### Calculated mean nearest-neighbour distance and density of crystals of space group R3m

This table holds calculated mean nearest-neighbour distance and density for 8 crystals of space group R3m. The calculations used GFN1-xTB as implemented in tblite. The mean atomic mass requires no calculation beyond the formula.

| crystal | mean nearest-neighbour distance (Å) | mean atomic mass (u) | density (g/cm³) |
|---|---|---|---|
| In3BP4 | 2.37 | 59.90 | 4.30 |
| Al4InAs2P3 | 2.40 | 46.55 | 3.45 |
| Si4Ge2PbC3 | 2.10 | 50.08 | 5.18 |
| AlIn4As2P3 | 2.53 | 72.90 | 4.72 |
| AlIn4P4N | 2.45 | 62.42 | 4.36 |
| Ga3In4As2P5 | 2.50 | 69.51 | 4.70 |
| Al2Ga2As3N | 2.28 | 54.02 | 4.46 |
| Ga2In2As3P | 2.49 | 78.10 | 5.25 |

AlIn4As2P3 has the largest mean nearest-neighbour distance in the table (2.53 Å), and Si4Ge2PbC3 has the smallest mean nearest-neighbour distance (2.10 Å). A larger mean nearest-neighbour distance mostly goes with a higher mean atomic mass in this table. Compare Al4InAs2P3 and Al2Ga2As3N: mean nearest-neighbour distance 2.40 Å against 2.28 Å, mean atomic mass 46.55 u against 54.02 u. Despite the larger mean nearest-neighbour distance, Al4InAs2P3 has the lower mean atomic mass.